Calculated effective electron mass, net spin moment per atom and mean nearest-neighbour distance for crystals that contain manganese

We look at 8 crystals that contain manganese in this table. The effective electron mass, net spin moment per atom and mean nearest-neighbour distance were calculated with PBEsol, using the unnamed code.

| crystal | structure | electron mass (mₑ) | net moment per atom (μB) | mean nearest-neighbour distance (Å) |
|---|---|---|---|---|
| MnCd2S3 | I-4m2 | 0.2 | 0.000 | 2.4339 |
| MnCdTeSe | Cm | 0.1 | 0.000 | 2.5555 |
| MnCd3S4 | Pmm2 | 0.2 | 0.000 | 2.4401 |
| Mg3MnO4 | C2/m | 0.3 | 0.000 | 2.1089 |
| Sr2MnPbO6 | P-3m1 | 0.5 | 0.300 | 2.0533 |
| SrMnSeO6 | P312 | 0.8 | 0.333 | 1.8965 |
| BaMnF6 | R-3m | 4.3 | 0.375 | 1.9308 |
| Mn2FeC6N6 | P-31m | 1.7 | 0.667 | 1.3636 |

The mean net spin moment per atom is 0.000 μB for the 3 crystals that contain cadmium. It is 0.335 μB for all the others. Crystals with a larger net spin moment per atom tend to have a larger effective electron mass as well. Take Mn2FeC6N6 and BaMnF6. The net spin moment per atom of Mn2FeC6N6 is larger, 0.667 μB against 0.375 μB. But its effective electron mass is smaller, 1.7 mₑ against 4.3 mₑ.

One caution: whether all of these crystals can actually be made is not something these calculations show. Some exist only on paper.